This table gathers calculated change in volume per atom and maximum gap near the Fermi level for 7 point defects in crystals that contain germanium. The calculations were done in VASP 6.6.1 with r2SCAN.

```
crystal     crystal structure                      defect  change in volume (%)  max. gap near the Fermi level (eV)
SiGe              zinc blende  Al-doped, cell of 32 atoms                  0.59                                0.71
GeN2                     Pa-3   O-doped, cell of 24 atoms                  0.84                                1.25
Si2Ge3SnN8                 Pm                     6.25% C                  1.10                                1.23
GeC7                    P-43m  Sn-doped, cell of 64 atoms                  1.58                                2.46
ZnGeO3                    R3c  In-doped, cell of 40 atoms                  3.41                                1.99
Si3Ge3N8                  P-6                     12.5% O                  3.63                                2.74
Si2GeN4                spinel   S-doped, cell of 28 atoms                  5.30                                1.47
```

S-doped Si2GeN4 has the largest change in volume per atom here, 5.30 %, while Al-doped SiGe has the smallest change in volume per atom, 0.59 %. As a rule of thumb for this table, the change in volume per atom is larger in crystals whose maximum gap near the Fermi level is larger. Sn-doped GeC7 and S-doped Si2GeN4 go against this. Although Sn-doped GeC7 has the larger maximum gap near the Fermi level of the two, 2.46 eV against 1.47 eV, its change in volume per atom is smaller, 1.58 % against 5.30 %.